Films with (001) faces: electron affinity, ionisation energy and minimum direct gap

I calculated the electron affinity, ionisation energy and minimum direct gap for 11 films with (001) faces with PBEsol, using VASP 6.6.1, and put the results in the table below.

\begin{tabular}{lrrrrr}
\hline
crystal & crystal structure & film & electron affinity (eV) & ionisation energy (eV) & minimum direct gap (eV) \\
\hline
GeSnO4(001) & – & 8 Å, O at the surface & 6.3 & 7.312 & 0.991 \\
PbF2(001) & P2\_12\_12\_1 & 16.1 Å & 2.4 & 6.458 & 4.214 \\
WPbS4(001) & I4\_1/a & 3.9 Å & 4.9 & 5.956 & 1.078 \\
Sc2SnO5(001) & Cmcm & 10.4 Å & 2.1 & 5.405 & 3.546 \\
SiGe2Br(001) & – & 10 Å, H-capped, Br at the surface & 4.7 & 5.363 & 0.622 \\
Si(001) & diamond & 20.4 Å, H-capped & 4.1 & 4.776 & 0.703 \\
ZrTiO4(001) & P2\_1 & 15.2 Å & 1.7 & 4.285 & 2.621 \\
SrCuO2(001) & Cmcm & 3.9 Å & 3.8 & 4.232 & 0.549 \\
Sr2PbSe3(001) & – & 9 Å, Sr at the surface & 3.0 & 4.180 & 1.221 \\
C(001) & Ia-3 & 4.5 Å, H-capped & 1.1 & 3.921 & 2.817 \\
Li4HN(001) & – & 10 Å, Li at the surface & 1.4 & 2.448 & 1.235 \\
\hline
\end{tabular}

Broadly, the crystals with a larger minimum direct gap are the ones with a smaller electron affinity, though there are exceptions. One exception is GeSnO4(001) compared with SrCuO2(001): the minimum direct gap of GeSnO4(001) is larger (0.991 eV against 0.549 eV), but its electron affinity is larger, at 6.3 eV against 3.8 eV. The largest minimum direct gap here belongs to PbF2(001), at 4.214 eV. The smallest minimum direct gap belongs to SrCuO2(001), at 0.549 eV.